**Calculated elastic constant C11, Debye temperature, maximum zone-centre phonon frequency without LO shift and bulk modulus for crystals of three elements**

For 9 crystals of three elements we computed the elastic constant C11, Debye temperature, maximum zone-centre phonon frequency without LO shift and bulk modulus with PET-OMat-S in UPET 0.3.1, and the results are collected in the table.

```json
[
  {"crystal": "NbMnB", "structure": "P-62m", "C11 (GPa)": 475, "elastic Debye temperature (K)": 693, "max. phonon at Γ, no LO shift (cm⁻¹)": 545.2, "bulk modulus (GPa)": 256.77},
  {"crystal": "Al2PN", "structure": "R3m", "C11 (GPa)": 184, "elastic Debye temperature (K)": 631, "max. phonon at Γ, no LO shift (cm⁻¹)": 632.5, "bulk modulus (GPa)": 110.23},
  {"crystal": "ScInN2", "structure": "P4/mmm", "C11 (GPa)": 357, "elastic Debye temperature (K)": 599, "max. phonon at Γ, no LO shift (cm⁻¹)": 498.8, "bulk modulus (GPa)": 177.12},
  {"crystal": "TiRu2W", "structure": "P4/mmm", "C11 (GPa)": 414, "elastic Debye temperature (K)": 404, "max. phonon at Γ, no LO shift (cm⁻¹)": 269.1, "bulk modulus (GPa)": 249.54},
  {"crystal": "MnFeNi2", "structure": "P4/mmm", "C11 (GPa)": 180, "elastic Debye temperature (K)": 366, "max. phonon at Γ, no LO shift (cm⁻¹)": 268.9, "bulk modulus (GPa)": 84.36},
  {"crystal": "Ti2Al2Cu", "structure": "R3m", "C11 (GPa)": 122, "elastic Debye temperature (K)": 308, "max. phonon at Γ, no LO shift (cm⁻¹)": 310.4, "bulk modulus (GPa)": 98.63},
  {"crystal": "NiPtIr2", "structure": "P3m1", "C11 (GPa)": 455, "elastic Debye temperature (K)": 306, "max. phonon at Γ, no LO shift (cm⁻¹)": 241.5, "bulk modulus (GPa)": 268.29},
  {"crystal": "InPd4Bi", "structure": "P-6m2", "C11 (GPa)": 164, "elastic Debye temperature (K)": 163, "max. phonon at Γ, no LO shift (cm⁻¹)": 171.7, "bulk modulus (GPa)": 117.25},
  {"crystal": "GaAuBi2", "structure": "P3m1", "C11 (GPa)": 40, "elastic Debye temperature (K)": 66, "max. phonon at Γ, no LO shift (cm⁻¹)": 156.1, "bulk modulus (GPa)": 37.26}
]
```

A higher elastic constant C11 is usually found in the crystals with a higher bulk modulus, although not in every case. An example that breaks the trend is Ti2Al2Cu, which has a higher bulk modulus than MnFeNi2 (98.63 GPa and 84.36 GPa) but an elastic constant C11 that is lower (122 GPa and 180 GPa). Among these crystals, GaAuBi2 has the lowest bulk modulus, 37.26 GPa, while NiPtIr2 has the highest bulk modulus, 268.29 GPa.